# Computed electron affinity and band gap for a set of sheets that contain sulfur

This table gives electron affinity and band gap for 10 sheets that contain sulfur. The values are not measured. They were calculated with LDA, using GPAW. Before these calculations, the structures had been relaxed with rev-vdW-DF2, which is a different method.

```
crystal	form	electron affinity (eV)	band gap (eV)
CrSBr	2 layers	5.64	0.2
CrPS4	2 layers	5.37	0.4
PtS2	3 layers	5.17	0.6
PtSnSe2S2	2 layers	5.04	0.6
MnSnP2S6	single layer	4.71	0.9
MoS2	3 layers	4.58	1.0
WS2	5 layers	4.36	1.0
SnPS3	2 layers	4.22	1.5
CdSnP2S6	2 layers	4.19	1.5
GeS	5 layers	3.93	1.2
```

In general, the band gap is smaller where the electron affinity is larger, although there are exceptions. Compare SnPS3 and GeS. SnPS3 has the larger electron affinity, 4.22 eV against 3.93 eV. Its band gap, however, is larger: 1.5 eV against 1.2 eV. Averaged over the 4 crystals that contain tin, the band gap is 1.1 eV. Averaged over the rest, it is 0.7 eV.